# A comparison of point defects in crystals that contain oxygen by maximum gap near the Fermi level and substitution energy

My calculations with PBEsol in VASP 6.6.1 gave the maximum gap near the Fermi level and substitution energy of the 8 point defects in crystals that contain oxygen shown in the table.

\begin{tabular}{lrrrr}
\hline
crystal & crystal structure & defect & max. gap near the Fermi level (eV) & substitution energy (eV) \\
\hline
Mg3Zn2O5 & I4/mmm & Bi-doped, cell of 50 atoms & 1.674 & 6.938 \\
Ba3Hf2SnO9 & P4/mmm & Sr-doped, cell of 30 atoms & 2.740 & 0.241 \\
Al3GaO6 & Cm & Si-doped, cell of 30 atoms & 3.487 & 3.684 \\
ScV2AgO7 & C2 & Nb-doped, cell of 33 atoms & 1.803 & -0.722 \\
Ca6PtO8 & Fm-3m & F-doped, cell of 60 atoms & 1.768 & 0.279 \\
MgH2O2 & – & Cd-doped, sheet, cell of 35 atoms & 2.965 & 3.829 \\
LaCrO3 & R-3c & Ba-doped, cell of 40 atoms & 1.255 & 1.931 \\
SrTiO3 & P4mm & Ga-doped, cell of 30 atoms & 2.231 & 5.673 \\
\hline
\end{tabular}

The substitution energy and the maximum gap near the Fermi level do not seem to be related in any clear way here. At the top of the range for substitution energy is Bi-doped Mg3Zn2O5 with 6.938 eV, and at the bottom is Nb-doped ScV2AgO7 with -0.722 eV.

For the defects, which are neutral, the energies are calculated with the pure elements as the source and sink of atoms.